For this exercise we calculated the mean nearest-neighbour distance, elastic constant C44 and elastic constant C11 of 8 crystals of two elements with optB88-vdW, using SIESTA, and collected the results in the table.

```
crystal    structure  mean nearest-neighbour distance (Å)  C44 (GPa)  C11 (GPa)
MnNi3     Cu3Au type                               2.5037        139     262.85
YPb3      Cu3Au type                               3.4709         17      53.12
TiPd3     Cu3Au type                               2.7729        110     267.66
Pt3Pb     Cu3Au type                               2.9346         61     215.35
TiS2          P6_3mc                               2.4354          7     142.39
PbF2        fluorite                               2.5928         26     112.15
GaN      zinc blende                               1.9757        137     233.16
SrF2        fluorite                               2.5255         31     126.32
```

Of the crystals in the table, MnNi3 has the highest elastic constant C44, 139 GPa, and TiS2 has the lowest, 7 GPa. In most cases, the crystal with the higher elastic constant C44 also has the higher elastic constant C11. A counterexample is found in PbF2 and TiS2: 26 GPa against 7 GPa in elastic constant C44, so PbF2 has the higher elastic constant C44, but 112.15 GPa against 142.39 GPa in elastic constant C11, so its elastic constant C11 is lower. The 3 crystals that contain lead have a mean elastic constant C44 of 35 GPa, the others one of 85 GPa.